**Calculated Drude plasma energy, product of resistivity and mean free path and density of states near the Fermi level for crystals that contain niobium**

I ran PBEsol calculations in VASP on 8 crystals that contain niobium to get their Drude plasma energy, product of resistivity and mean free path and density of states near the Fermi level. The table gives the results.

| crystal | structure | Drude plasma energy (eV) | resistivity × mean free path (×10⁻¹⁶ Ω m²) | DOS within 0.2 eV of the Fermi level (states/eV per atom) |
|---|---|---|---|---|
| TiNbMo2 | P2/m | 6.7 | 5.868 | 1.13 |
| NbAg | Cmme | 5.8 | 9.333 | 0.60 |
| TiNbAl2 | Cmmm | 5.0 | 10.375 | 0.63 |
| NbCrMo2C2 | P3m1 | 4.6 | 10.657 | 0.54 |
| ZrTa2NbSi2 | Fmm2 | 4.0 | 13.165 | 0.62 |
| TaNbRuN3 | Amm2 | 3.3 | 16.889 | 0.36 |
| NbWSi4 | P4/mmm | 3.7 | 21.928 | 0.24 |
| Nb2VN3 | P-6m2 | 1.7 | 49.362 | 0.15 |

In this set the density of states near the Fermi level is lowest for Nb2VN3 (0.15 states/eV per atom) and highest for TiNbMo2 (1.13 states/eV per atom). On the whole, the product of resistivity and mean free path is smaller where the density of states near the Fermi level is higher. An exception I find is TiNbAl2, whose density of states near the Fermi level (0.63 states/eV per atom) is higher than that of NbAg (0.60 states/eV per atom) while its product of resistivity and mean free path (10.375 ×10⁻¹⁶ Ω m²) is larger than that of NbAg (9.333 ×10⁻¹⁶ Ω m²).